**Crystals of space group R32: formation energy, effective electron mass and density**

The formation energy, effective electron mass and density given here for 11 crystals of space group R32 come from r2SCAN calculations in VASP 6.6.1.

| crystal | formation energy (eV/atom) | electron mass (mₑ) | density (g/cm³) |
|---|---|---|---|
| RbZn2BO3F2 | -2.376 | 0.53 | 3.6 |
| SrSc2TiO6 | -3.385 | 1.20 | 4.2 |
| CaZrAl2O6 | -3.408 | 1.40 | 4.8 |
| ScGaO3 | -2.933 | 0.48 | 5.0 |
| CaAl2SnO6 | -2.785 | 0.35 | 5.1 |
| AlGaO3 | -2.723 | 0.34 | 5.3 |
| MgSnO3 | -2.376 | 0.29 | 5.7 |
| Sc2TiPbO6 | -2.946 | 1.81 | 5.7 |
| Ag3SBr | -0.273 | 0.21 | 6.3 |
| GaInO3 | -1.934 | 0.21 | 6.9 |
| LaAl2BiO6 | -2.988 | 0.33 | 7.6 |

- Where the effective electron mass is larger, the formation energy is mostly lower.
- The tendency fails for RbZn2BO3F2 compared with LaAl2BiO6: effective electron mass 0.53 mₑ against 0.33 mₑ, yet formation energy -2.376 eV/atom against -2.988 eV/atom, so its formation energy is higher despite its larger effective electron mass.
- Crystals that contain scandium (3 in the table) average 1.16 mₑ in effective electron mass, the remaining ones 0.46 mₑ.